### Density and mean nearest-neighbour distance for a set of crystals that contain phosphorus

The table below lists the density and mean nearest-neighbour distance of 11 crystals that contain phosphorus, as calculated with MACE-MPA-0 in MACE 0.3.16. Unlike the other columns, the mean atomic mass was not calculated but derived from the formula.

| crystal | structure | density (g/cm³) | mean atomic mass (u) | mean nearest-neighbour distance (Å) |
|---|---|---|---|---|
| MgVPBr | Pmm2 | 3.04 | 47 | 2.482 |
| AlGa3As2P2 | Amm2 | 4.20 | 56 | 2.412 |
| Cu3AsP | P-6m2 | 5.56 | 59 | 2.279 |
| Al4Sb2PN | R3m | 3.77 | 50 | 2.311 |
| Al2Ga2As3P | Cm | 4.08 | 56 | 2.433 |
| InPt5P | P4/mmm | 16.55 | 160 | 2.556 |
| Al2Ga2SbAs2P | Aem2 | 4.27 | 62 | 2.462 |
| In2PTe | Imma | 5.49 | 97 | 2.772 |
| LaP | NiAs type | 4.98 | 85 | 3.051 |
| BP | R-3m | 3.01 | 21 | 1.850 |
| Al2InP3 | Cm | 3.20 | 44 | 2.413 |

Of the crystals listed, LaP has the largest mean nearest-neighbour distance, at 3.051 Å, and BP the smallest, at 1.850 Å. As a rule, the crystals with the larger mean nearest-neighbour distance are also those with the higher mean atomic mass.

MgVPBr and Cu3AsP run against this tendency. Although MgVPBr has the larger mean nearest-neighbour distance (2.482 Å, compared with 2.279 Å for Cu3AsP), its mean atomic mass of 47 u is lower than the 59 u of Cu3AsP. A further exception is given by LaP and InPt5P. The larger mean nearest-neighbour distance is found for LaP (3.051 Å against 2.556 Å), yet its mean atomic mass (85 u) is lower than that of InPt5P (160 u).